The table lists the band gap, mean nearest-neighbour distance and density of states near the Fermi level of 8 crystals that contain bismuth, calculated with PBE+D3(BJ) in GPAW.

```
crystal        structure  band gap (eV)  mean nearest-neighbour distance (Å)  DOS within 0.2 eV of the Fermi level (states/eV per atom)
TaBiSe2S2           P3m1           0.00                               2.6609                                                      0.702
GaBi         zinc blende           0.00                               2.7498                                                      0.096
Bi2Te             P4/nmm           0.00                               3.2207                                                      0.596
BiSbS4             P-6m2           0.00                               2.7514                                                      0.626
Sc2Bi2As3I3         C2/m           0.00                               2.7966                                                      0.169
NbBi2SbBr2         P-6m2           0.00                               3.0056                                                      0.503
BiSbAs2I2          P-6m2           0.00                               2.9734                                                      0.998
TaBiSe4            P-6m2           0.00                               2.7518                                                      0.743
```

The mean nearest-neighbour distance ranges from 2.6609 Å for TaBiSe2S2 to 3.2207 Å for Bi2Te. Knowing the mean nearest-neighbour distance tells us little about the band gap here.